Below are 13 films with (100) faces that contain oxygen. For each one, VASP calculations at the r2SCAN level give the ionisation energy and minimum direct gap shown. The crystal structures were relaxed with PBE before these calculations.

| crystal | crystal structure | film | ionisation energy (eV) | minimum direct gap (eV) |
|---|---|---|---|---|
| SiO2(100) | – | 13 Å, O at the surface | 9.02 | 5.361 |
| VAlO4(100) | I-4m2 | 7.4 Å | 8.39 | 1.705 |
| SnO2(100) | Pbcn | 9.6 Å | 8.28 | 1.461 |
| GeSnO4(100) | Cmmm | 16.3 Å | 8.21 | 0.990 |
| NbVO5(100) | Pmn2_1 | 7.4 Å | 7.31 | 2.372 |
| CdSnO3(100) | C2/m | 11.6 Å | 7.21 | 1.270 |
| YNbO4(100) | P2_1 | 5.2 Å | 7.13 | 3.280 |
| AlInO3(100) | C2/m | 12.8 Å | 6.97 | 3.071 |
| ScAlO3(100) | C2/m | 12.5 Å | 6.77 | 4.948 |
| Ta2O5(100) | Pmmn | 9.7 Å | 6.44 | 2.788 |
| Sr2MgWO6(100) | I4/m | 8.4 Å | 5.51 | 2.132 |
| HfO2(100) | P4_2/nmc | 9.0 Å | 5.29 | 3.738 |
| Al2CO(100) | Ima2 | 7.9 Å | 5.01 | 0.728 |

This set of crystals shows no clear link between ionisation energy and minimum direct gap.